Below are mean nearest-neighbour distance and surface energy of 11 films that contain carbon. All values were calculated with r2SCAN using the unnamed plane-wave code.

| crystal | crystal structure | film | mean nearest-neighbour distance (Å) | surface energy (J/m²) |
|---|---|---|---|---|
| Hf2TiCN2(010) | Imm2 | 6.8 Å | 2.1691 | 1.657 |
| Ta2C(10-10) | CdI2 type | 10.7 Å | 2.1526 | 3.890 |
| Ta3CN2(010) | Cm | 8.9 Å | 2.1328 | 3.074 |
| NbWCN(11-20) | P3m1 | 4.4 Å | 2.0765 | 3.491 |
| TiNbC(11-20) | P3m1 | 7.6 Å | 2.0733 | 2.903 |
| Ti4CO(110) | I4_1md | 7.4 Å | 2.0605 | 2.809 |
| TiWC2(11-20) | P-6m2 | 5.4 Å | 2.0231 | 2.388 |
| VMoC(100) | I-4m2 | 8.3 Å | 2.0163 | 2.271 |
| LaC2(110) | I4/mmm | 8.4 Å | 1.7419 | 0.646 |
| LuC2(100) | I4/mmm | 8.8 Å | 1.6593 | 1.426 |
| ZnCN2(110) | I-42d | 6.2 Å | 1.3889 | 0.383 |

- Ta2C(10-10) has the highest surface energy in the table, 3.890 J/m², and ZnCN2(110) the lowest, 0.383 J/m².
- A higher surface energy tends to go with a larger mean nearest-neighbour distance in this set.
- TiNbC(11-20) and Hf2TiCN2(010) go against this: TiNbC(11-20) has the higher surface energy (2.903 J/m² against 1.657 J/m²), yet its mean nearest-neighbour distance is smaller, 2.0733 Å against 2.1691 Å.